**Results on density, transverse speed of sound, lattice parameter a and band gap for crystals of space group P31m**

The table below lists the density, transverse speed of sound, lattice parameter a and band gap of 11 crystals of space group P31m, as calculated with PBE in VASP.

| crystal | density (g/cm³) | transverse speed of sound (km/s) | a (Å) | band gap (eV) |
|---|---|---|---|---|
| Al6As3PN2 | 3.44 | 3.768 | 6.39 | 0.00 |
| Al3Ga3Sb3AsP2 | 4.28 | 2.865 | 7.19 | 0.17 |
| Zn3Si2GeN6 | 5.07 | 4.100 | 5.40 | 0.00 |
| Al2Ga3InP3N3 | 4.35 | 3.539 | 6.18 | 0.00 |
| Ga6PN5 | 5.51 | 3.994 | 5.77 | 1.17 |
| Al6As3P2N | 3.22 | 3.794 | 6.63 | 0.70 |
| Zn5BeO6 | 5.29 | 3.104 | 5.52 | 1.23 |
| ZrSi5C6 | 3.71 | 5.799 | 5.56 | 1.32 |
| Al5GaN6 | 3.69 | 5.659 | 5.44 | 3.62 |
| GaIn5P6 | 4.52 | 2.715 | 7.19 | 0.59 |
| Mg3Si2SnN6 | 3.83 | 4.451 | 5.56 | 0.40 |

The highest transverse speed of sound in the table belongs to ZrSi5C6 (5.799 km/s), the lowest to GaIn5P6 (2.715 km/s). The table shows a tendency for the transverse speed of sound to decrease as the lattice parameter a increases, though not without exceptions. This does not hold for Ga6PN5 and Zn5BeO6. The lattice parameter a is 5.77 Å for Ga6PN5 and 5.52 Å for Zn5BeO6, while the transverse speed of sound is 3.994 km/s and 3.104 km/s, so the transverse speed of sound of Ga6PN5 is higher. Another exception concerns ZrSi5C6 and Zn3Si2GeN6. With a lattice parameter a of 5.56 Å, ZrSi5C6 exceeds Zn3Si2GeN6 (5.40 Å) in this respect, but its transverse speed of sound (5.799 km/s) is higher than that of Zn3Si2GeN6 (4.100 km/s).